**Table of band gaps for crystals of space group C2**

Calculations with HSE06 in VASP 6.6.1 gave the band gaps shown below for 9 crystals of space group C2. Structural relaxation was done separately, with PBEsol, prior to these calculations. The mean atomic mass is given for reference. It comes from the formula, not from the calculations.

| crystal | mean atomic mass (u) | band gap (eV) |
|---|---|---|
| ZrHfSn2Se8 | 94.9 | 1.666 |
| PtSn3Se2S6 | 75.1 | 1.683 |
| GeSn3Se8 | 88.4 | 2.104 |
| NaAl2Ag3B2S8 | 42.4 | 3.353 |
| ZrSnO4 | 45.7 | 4.332 |
| TiC2O6 | 18.7 | 4.977 |
| TiSi3O8 | 21.7 | 6.261 |
| HfSi3O8 | 32.6 | 6.853 |
| ZrSi3O8 | 25.3 | 6.957 |

The band gap is largest for ZrSi3O8, at 6.957 eV, and smallest for ZrHfSn2Se8, at 1.666 eV. Most crystals with a higher mean atomic mass show a smaller band gap. One exception is HfSi3O8 against TiC2O6: HfSi3O8 has the higher mean atomic mass (32.6 u against 18.7 u), yet its band gap is larger (6.853 eV against 4.977 eV). For TiSi3O8 6.261 eV, ZrSi3O8 6.957 eV, HfSi3O8 6.853 eV, where one element moves down its group, the band gap rises at some steps and falls at others.